Crystals of three elements: band gap and effective hole mass

The following table holds calculated band gap and effective hole mass for 12 crystals of three elements. We run all calculations with SG4 in VASP.

```
crystal	band gap (eV)	hole mass (mₑ)
Ca2MgO3 (P-3m1)	3.912	0.88
MgBe7C4 (P-43m)	0.772	0.35
Cd2GeO4 (I-42d)	1.085	1.56
MgGeSb2 (I-42d)	0.331	0.07
Mg3BeC2 (Pn-3m)	0.551	0.35
MgBeC (half-Heusler)	0.750	0.41
MgGeAs2 (I-42d)	0.711	0.14
Al6As5N (P31m)	0.656	0.30
HfCdN2 (I4_1/amd)	0.642	0.58
MgGeN2 (I-42d)	2.581	0.53
Al3InO4 (Amm2)	2.111	0.95
Bi2TeO6 (Cmce)	1.360	2.70
```

The effective hole mass ranges from 0.07 mₑ for MgGeSb2 to 2.70 mₑ for Bi2TeO6. The table shows a tendency for band gap and effective hole mass to rise together. One departure is seen for MgBe7C4, whose band gap of 0.772 eV is larger than the 0.642 eV of HfCdN2, while its effective hole mass of 0.35 mₑ is smaller than the 0.58 mₑ of HfCdN2. A further case is Ca2MgO3, which has a larger band gap than Bi2TeO6 (3.912 eV and 1.360 eV) but an effective hole mass that is smaller than the one for Bi2TeO6 (0.88 mₑ versus 2.70 mₑ). For the 4 crystals that contain oxygen, the mean effective hole mass is 1.52 mₑ. For all others it is 0.34 mₑ.